Distance to the site's neighbours and change in volume per atom for a set of point defects in crystals that contain nickel

Here we consider 16 point defects in crystals that contain nickel and report their distance to the site's neighbours and change in volume per atom, which were calculated at the PET-OMat-S level with UPET 0.3.1.

```json
[
  {"crystal": "Al3NiRu2", "crystal structure": "Cmmm", "defect": "25% Fe", "mean distance to neighbours (Å)": 2.714, "change in volume (%)": -2.21},
  {"crystal": "HfNi2Si2", "crystal structure": "I4/mmm", "defect": "Nb-doped, cell of 25 atoms", "mean distance to neighbours (Å)": 2.958, "change in volume (%)": -0.83},
  {"crystal": "CoNi2S4", "crystal structure": "I4_1/amd", "defect": "Fe-doped, cell of 28 atoms", "mean distance to neighbours (Å)": 2.106, "change in volume (%)": -0.08},
  {"crystal": "Fe2NiPt", "crystal structure": "P4/mmm", "defect": "25% Co", "mean distance to neighbours (Å)": 2.608, "change in volume (%)": 0.01},
  {"crystal": "Fe2NiB3", "crystal structure": "Cmcm", "defect": "12.5% Mn", "mean distance to neighbours (Å)": 2.137, "change in volume (%)": 0.38},
  {"crystal": "MgTiNi2Sb2", "crystal structure": "I-42d", "defect": "25% Te", "mean distance to neighbours (Å)": 2.850, "change in volume (%)": 0.54},
  {"crystal": "LuNi2B2C", "crystal structure": "I4/mmm", "defect": "10% Cu", "mean distance to neighbours (Å)": 2.155, "change in volume (%)": 0.54},
  {"crystal": "Co2NiPdGe4", "crystal structure": "Pm", "defect": "12.5% Cu", "mean distance to neighbours (Å)": 2.473, "change in volume (%)": 0.71},
  {"crystal": "FeNi3", "crystal structure": "Cu3Au type", "defect": "Zn-doped, cell of 32 atoms", "mean distance to neighbours (Å)": 2.530, "change in volume (%)": 0.75},
  {"crystal": "Ni4CuAuSn2", "crystal structure": "R-3m", "defect": "25% Fe", "mean distance to neighbours (Å)": 2.799, "change in volume (%)": 1.30},
  {"crystal": "CoNi2Si6", "crystal structure": "I4/mmm", "defect": "As-doped, cell of 36 atoms", "mean distance to neighbours (Å)": 2.394, "change in volume (%)": 1.31},
  {"crystal": "Ni3Si", "crystal structure": "P4/mmm", "defect": "12.5% Sb, +2% biaxial strain in the (001) plane", "mean distance to neighbours (Å)": 2.571, "change in volume (%)": 1.63},
  {"crystal": "Sr2NiMoO6", "crystal structure": "I4/m", "defect": "In-doped, cell of 40 atoms", "mean distance to neighbours (Å)": 2.136, "change in volume (%)": 2.15},
  {"crystal": "CoNi3Si4", "crystal structure": "Pmn2_1", "defect": "8.33% Ag", "mean distance to neighbours (Å)": 2.619, "change in volume (%)": 2.47},
  {"crystal": "Co2NiS4", "crystal structure": "spinel", "defect": "In-doped, cell of 28 atoms", "mean distance to neighbours (Å)": 2.441, "change in volume (%)": 5.07},
  {"crystal": "Fe3Ni2", "crystal structure": "P4/mmm", "defect": "25% Pt", "mean distance to neighbours (Å)": 2.649, "change in volume (%)": 5.74}
]
```

Knowing the distance to the site's neighbours of a crystal in this set says little about its change in volume per atom. Of all entries, Nb-doped HfNi2Si2 shows the largest distance to the site's neighbours and Fe-doped CoNi2S4 the smallest.